Computed lattice parameter a and band gap of crystals of the CsCl type

The values of lattice parameter a and band gap below were calculated, not measured. They cover 6 crystals of the CsCl type and were obtained with LDA in VASP.

```
crystal	a (Å)	band gap (eV)
CsBr	4.1488	4.5
HfOs	3.2002	0.0
CsCl	3.9767	5.0
CsI	4.4088	3.8
TiAl	3.1257	0.0
LaZn	3.6475	0.0
```

- The band gap decreases steadily along CsCl 5.0 eV, CsBr 4.5 eV, CsI 3.8 eV. Only one element changes, going down its group.
- As a tendency, a larger band gap goes with a larger lattice parameter a.
- The tendency does not hold for CsCl and CsI. CsCl has a larger band gap (5.0 eV vs. 3.8 eV). Its lattice parameter a is nonetheless smaller (3.9767 Å vs. 4.4088 Å).
- The mean band gap is 4.4 eV among the 3 crystals that contain caesium. It is 0.0 eV among the others.